# Table of longitudinal speed of sound, transverse speed of sound, elastic constant C13 and density for crystals of space group R3 that contain oxygen

Listed here are the longitudinal speed of sound, transverse speed of sound, elastic constant C13 and density of 12 crystals of space group R3 that contain oxygen, each value calculated with MACE-MPA-0 in MACE.

| crystal | longitudinal speed of sound (km/s) | transverse speed of sound (km/s) | C13 (GPa) | density (g/cm³) |
|---|---|---|---|---|
| Al2SiSnO6 | 7.26 | 3.6 | 84.9 | 4.8 |
| NaLiZrMoO6 | 6.12 | 3.4 | 58.4 | 4.3 |
| HfMn2SnO6 | 6.29 | 3.2 | 123.5 | 6.6 |
| HfAl2SnO6 | 6.06 | 3.1 | 77.8 | 6.7 |
| AlFe2BiO6 | 6.07 | 3.1 | 99.3 | 6.4 |
| Ti2ZnCdO6 | 6.41 | 3.0 | 90.1 | 5.4 |
| SrHfFe2O6 | 5.76 | 3.0 | 84.9 | 6.4 |
| Gd2AlGaO6 | 5.83 | 2.9 | 94.2 | 6.9 |
| AlInSn2O6 | 5.71 | 2.8 | 96.9 | 6.2 |
| Li4TaNbVBiO12 | 5.24 | 2.7 | 57.6 | 5.7 |
| LiCuIr2O6 | 5.27 | 2.5 | 152.2 | 8.9 |
| K2NbBiO6 | 4.50 | 2.4 | 21.5 | 4.7 |

The elastic constant C13 of LiCuIr2O6, 152.2 GPa, is the highest in the table, and that of K2NbBiO6, 21.5 GPa, is the lowest. In most pairs of crystals, the one with the higher elastic constant C13 also has the higher density.

I note AlInSn2O6 and HfAl2SnO6 as one departure from the rule. The elastic constant C13 of AlInSn2O6 (96.9 GPa) is higher than that of HfAl2SnO6 (77.8 GPa), and still its density, 6.2 g/cm³, is lower than 6.7 g/cm³. A mean elastic constant C13 of 59.5 GPa is found for the 3 crystals that contain bismuth, against 95.9 GPa for the remaining ones.